We calculated the Fermi velocity and density of states near the Fermi level of 8 crystals that contain carbon with SCAN in VASP 6.6.1. The table reports the results. Before these calculations, the structures were relaxed with PBE. The mean atomic mass is not a result of the calculations. It follows directly from the formula.

| crystal | structure | mean Fermi velocity (×10⁵ m/s) | mean atomic mass (u) | DOS within 0.2 eV of the Fermi level (states/eV per atom) |
|---|---|---|---|---|
| HfNbC2 | P-6m2 | 3.20 | 74 | 0.613 |
| HfTiC | R3m | 3.26 | 79 | 0.612 |
| TaNbCN | Cm | 3.51 | 75 | 0.505 |
| ZrVC2 | R-3m | 4.16 | 42 | 0.435 |
| TaWC2 | P-6m2 | 6.76 | 97 | 0.371 |
| HfNbCN | R3m | 6.78 | 74 | 0.325 |
| HfTaC2 | P-6m2 | 6.48 | 96 | 0.267 |
| Si2GeC | R3m | 6.33 | 35 | 0.192 |

The Fermi velocity ranges from 3.20 ×10⁵ m/s for HfNbC2 to 6.78 ×10⁵ m/s for HfNbCN. Crystals with a higher Fermi velocity tend to have a lower density of states near the Fermi level. TaWC2 and Si2GeC form an exception. The Fermi velocity of TaWC2 (6.76 ×10⁵ m/s) is higher than that of Si2GeC (6.33 ×10⁵ m/s). Even so, the density of states near the Fermi level of TaWC2 (0.371 states/eV per atom) is higher than that of Si2GeC (0.192 states/eV per atom).